**Band gaps for a set of crystals of space group I-4 that contain oxygen**

The table lists the band gaps of 8 crystals of space group I-4 that contain oxygen, calculated with WC in SIESTA. All structures used here had previously been relaxed with PBEsol. The column for mean atomic mass is derived from the formula rather than from the calculations.

```
crystal,mean atomic mass (u),band gap (eV)
RbLaAu4O8,81,1.4
Zr2HfNbO8,48,0.0
Zr2HfGeO8,47,4.1
Zr2HfTiO8,45,3.4
Zr2HfSiO8,43,4.1
SrCaZrRuO6,42,0.0
GaPO4,27,4.9
LiCoPO4,23,0.8
```

The band gap does not follow the mean atomic mass in any clear way for these crystals. These calculations say nothing about whether each crystal can be made, and some of the crystals exist only on paper.